We calculated the volume per atom and density of 11 crystals of space group Imm2 with r2SCAN in VASP and give the results in the table. Unlike the other columns, the mean atomic mass comes from the formula, not from the calculations.

```
crystal	volume per atom (Å³)	density (g/cm³)	mean atomic mass (u)
Cd2Hg3Te4Se	34.222	6.87	141.6
In8Sb6AsP	33.128	5.50	109.7
In3SbAsP	29.648	5.34	95.4
Al4GaSb3P2	25.528	3.93	60.5
Ge9Pb	24.411	5.86	86.1
Ga2BSb2As	23.073	5.62	78.1
Na3PN2O6	13.810	2.24	18.7
TiFePbBiO6	13.328	7.67	61.6
Ta2NbN3	11.438	12.02	82.8
Ti2Ta2NbC5	10.804	9.38	61.1
Al2GaN3	10.740	4.27	27.6
```

The mean atomic mass and the volume per atom tend to go together. A higher mean atomic mass usually comes with a larger volume per atom. Ta2NbN3 and Al4GaSb3P2 go the other way. Although the mean atomic mass of Ta2NbN3 is higher (82.8 u versus 60.5 u), its volume per atom of 11.438 Å³ is smaller than the 25.528 Å³ found for Al4GaSb3P2.

The tendency also breaks for Ti2Ta2NbC5 and Na3PN2O6. The mean atomic mass is higher for Ti2Ta2NbC5 (61.1 u) than for Na3PN2O6 (18.7 u), yet the volume per atom is smaller for Ti2Ta2NbC5 (10.804 Å³) than for Na3PN2O6 (13.810 Å³). The 3 crystals that contain nitrogen have a mean volume per atom of 11.996 Å³, the others one of 24.268 Å³.